### Table of band gap and formation energy for crystals that contain oxygen

We have now calculated the band gap and formation energy for 9 crystals that contain oxygen, using PBEsol in VASP 6.6.1, and the results are collected in the table. The mean atomic mass is given by the formula of each crystal and is not an output of the calculations.

```
crystal	mean atomic mass (u)	band gap (eV)	formation energy (eV/atom)
CdCo3O4 (Pm-3m)	44.2	0.000	-0.52
CoHgPb2O4 (P4/mmm)	92.2	0.000	-0.82
TaMnSe2O2 (Cmmm)	71.0	0.000	-1.32
Na2TeO4 (Cmcm)	33.9	2.179	-1.38
CrWMoTeO12 (P4)	40.7	0.162	-1.60
Sr2FeSnO6 (Fm-3m)	44.6	0.000	-2.15
NaLaSn2O6 (P4/mmm)	49.5	1.610	-2.19
MgNb2O6 (Cmmm)	34.0	2.297	-2.79
TaNbAl2O8 (P2)	38.0	3.307	-2.98
```

- Compare Sr2FeSnO6 and NaLaSn2O6. Their formation energy values, -2.15 eV/atom and -2.19 eV/atom, are nearly equal, whereas their band gap values, 0.000 eV and 1.610 eV, are clearly apart.
- Where the formation energy is higher, the band gap is usually smaller.
- Na2TeO4 and Sr2FeSnO6 go against this. The formation energy of Na2TeO4 is higher (-1.38 eV/atom versus -2.15 eV/atom), but its band gap, 2.179 eV, is larger than the 0.000 eV of Sr2FeSnO6.

These calculations don't settle whether each crystal can be made. A few of them exist only on paper so far.